# Point defects in crystals that contain antimony: calculated outward shift of the neighbours and maximum shift of a host atom

Listed below are 9 point defects in crystals that contain antimony with their outward shift of the neighbours and maximum shift of a host atom, all calculated with PBE+D3(BJ) in VASP 6.6.1.

<table>
<tr><th>crystal</th><th>crystal structure</th><th>defect</th><th>mean outward shift of neighbours (Å)</th><th>max. shift of a host atom (Å)</th></tr>
<tr><td>BiSb5Te5S4</td><td>Cm</td><td>Sb vacancy (site 4 of 5), cell of 29 atoms</td><td>0.029</td><td>0.655</td></tr>
<tr><td>Sb2Se3</td><td>Pnma</td><td>Se-on-Sb antisite (6-fold site), cell of 40 atoms</td><td>0.019</td><td>0.370</td></tr>
<tr><td>Sb6Te8Se</td><td>Cm</td><td>Se-on-Sb antisite (site 2 of 4), cell of 30 atoms</td><td>0.027</td><td>0.362</td></tr>
<tr><td>BiSb3Se6</td><td>R3m</td><td>Sb vacancy (site 1 of 3), cell of 29 atoms</td><td>-0.001</td><td>0.257</td></tr>
<tr><td>SbSeI</td><td>Pnma</td><td>Se-on-I antisite, cell of 36 atoms</td><td>-0.242</td><td>0.244</td></tr>
<tr><td>Sb2Te3</td><td>Pnma</td><td>Te vacancy (site 2 of 3), cell of 39 atoms</td><td>-0.051</td><td>0.188</td></tr>
<tr><td>Sb4Te3Se3</td><td>C2/m</td><td>Se-on-Te antisite (6-fold site), cell of 30 atoms</td><td>-0.086</td><td>0.127</td></tr>
<tr><td>BiSb3Te4Se2</td><td>R3m</td><td>Sb-on-Te antisite (site 1 of 4), cell of 30 atoms</td><td>-0.104</td><td>0.120</td></tr>
<tr><td>Bi5SbTe8Se</td><td>Cm</td><td>Se-on-Te antisite (site 6 of 8), cell of 30 atoms</td><td>-0.049</td><td>0.059</td></tr>
</table>

Across the table, outward shift of the neighbours mostly increases along with maximum shift of a host atom, so a larger maximum shift of a host atom tends to mean a larger outward shift of the neighbours. Consider the Se-on-I antisite in SbSeI and the Se-on-Te antisite in Bi5SbTe8Se. Although the maximum shift of a host atom of the Se-on-I antisite in SbSeI is larger (0.244 Å against 0.059 Å), its outward shift of the neighbours is smaller: -0.242 Å against -0.049 Å. At 0.655 Å, the maximum shift of a host atom of the Sb vacancy in BiSb5Te5S4 is the largest listed. The Se-on-Te antisite in Bi5SbTe8Se sits at the other end with 0.059 Å.